Point defects in crystals that contain nitrogen: defect formation energy and gap between filled and empty levels

9 point defects in crystals that contain nitrogen are listed below with their defect formation energy and gap between filled and empty levels. All values were calculated with PBE in VASP.

```
crystal   crystal structure                                               defect  defect formation energy (eV)  gap between filled and empty levels (eV)
ScN               rock salt                     H interstitial, cell of 33 atoms                          0.95                                      0.00
YAl2N3                P-3m1                   Y-on-Al antisite, cell of 24 atoms                          0.16                                      0.59
ScAl2N3               P-3m1                  Al-on-Sc antisite, cell of 36 atoms                          0.55                                      2.18
GaIn3N4                P3m1                    Ga interstitial, cell of 33 atoms                          4.66                                      0.00
AlIn5N6                P3m1    Al-on-In antisite (site 2 of 5), cell of 36 atoms                         −2.76                                      0.10
Si3Ge3N8                P-6  N vacancy (next to 2 Ge and 1 Si), cell of 27 atoms                          2.86                                      0.00
YSc2N3                 C2/m                    Sc interstitial, cell of 25 atoms                          6.45                                      0.00
Hf3N4                 I-43d                          N vacancy, cell of 27 atoms                          3.19                                      0.00
Sc3AlN4              I4/mmm  N vacancy (next to 1 Al and 5 Sc), cell of 31 atoms                          3.47                                      0.00
```

The Al-on-In antisite in AlIn5N6 sits at the bottom in defect formation energy with −2.76 eV. The Sc interstitial in YSc2N3 sits at the top with 6.45 eV. Where the defect formation energy is higher, the gap between filled and empty levels is usually smaller. One case against the trend: for the Al-on-Sc antisite in ScAl2N3 the defect formation energy is 0.55 eV and the gap between filled and empty levels is 2.18 eV, for the Al-on-In antisite in AlIn5N6 the defect formation energy is −2.76 eV and the gap between filled and empty levels is 0.10 eV. The higher defect formation energy here comes with the larger gap between filled and empty levels. Mean defect formation energy: 0.36 eV for the 4 crystals that contain aluminium, 3.62 eV for the rest.